Electron affinity, band gap and ionisation energy of films with (110) faces

For 14 films with (110) faces, the electron affinity, band gap and ionisation energy were calculated with PBE0@PBE in GPAW, and the results are collected below. Before these calculations, the structures were relaxed with PBE, which is not the method used for the values themselves.

| crystal | crystal structure | film | electron affinity (eV) | band gap (eV) | ionisation energy (eV) |
|---|---|---|---|---|---|
| Cd2As2O7(110) | C2/m | 16.7 Å | 4.8 | 4.2 | 8.967 |
| AlAs(110) | zinc blende | 6.1 Å | 4.6 | 1.6 | 6.135 |
| SnS2(110) | I-42d | 10.8 Å | 4.5 | 3.3 | 7.741 |
| GaP(110) | zinc blende | 5.8 Å | 4.4 | 1.8 | 6.192 |
| InP(110) | zinc blende | 6.3 Å | 4.0 | 1.9 | 5.955 |
| GaAs(110) | zinc blende | 16.3 Å | 3.7 | 1.9 | 5.607 |
| SnS(110) | Pnma | 7.6 Å | 3.6 | 2.3 | 5.910 |
| AgPS3(110) | C2/m | 22.6 Å | 3.5 | 3.3 | 6.833 |
| SiGe(110) | zinc blende | 15.8 Å, H-capped | 3.0 | 2.2 | 5.171 |
| Al2O3(110) | C2/m | 11.4 Å | 2.4 | 5.8 | 8.213 |
| AlN(110) | zinc blende | 15.6 Å | 2.3 | 4.7 | 7.011 |
| KI(110) | CsCl type | 9.2 Å | 1.4 | 4.6 | 6.065 |
| CaO(110) | rock salt | 3.4 Å | 1.0 | 4.4 | 5.436 |
| Rb2BrCl(110) | P4/mmm | 14.5 Å | 0.9 | 5.8 | 6.709 |

Averaged over the 3 crystals that contain oxygen, the band gap comes to 4.8 eV. For the remaining crystals the mean is 3.0 eV. On the whole, the band gap is smaller where the electron affinity is larger, although the rule is not strict. Cd2As2O7(110) and GaAs(110) provide a counterexample. The electron affinity of Cd2As2O7(110) is larger (4.8 eV against 3.7 eV), but the band gap of Cd2As2O7(110) is larger (4.2 eV against 1.9 eV).